PBEsol calculations in ABINIT gave the band gaps listed here for 7 crystals that contain gallium. The crystal structures were relaxed beforehand with PBE. The mean atomic mass is not a calculated result but follows from the formula.

<table>
<tr><th>crystal</th><th>mean atomic mass (u)</th><th>band gap (eV)</th></tr>
<tr><td>SrGa2P2 (P6_3/mmc)</td><td>58</td><td>0.2</td></tr>
<tr><td>GaIn3P4 (P-43m)</td><td>67</td><td>0.5</td></tr>
<tr><td>GaIn3N4 (P-43m)</td><td>59</td><td>0.0</td></tr>
<tr><td>GaSb (Pmmn)</td><td>96</td><td>0.0</td></tr>
<tr><td>ScGaIn2N4 (P3m1)</td><td>50</td><td>0.8</td></tr>
<tr><td>GaB2P3 (P3m1)</td><td>31</td><td>0.0</td></tr>
<tr><td>ScGaBi2O6 (R3)</td><td>63</td><td>3.0</td></tr>
</table>

Sorting by mean atomic mass gives no clear order in band gap.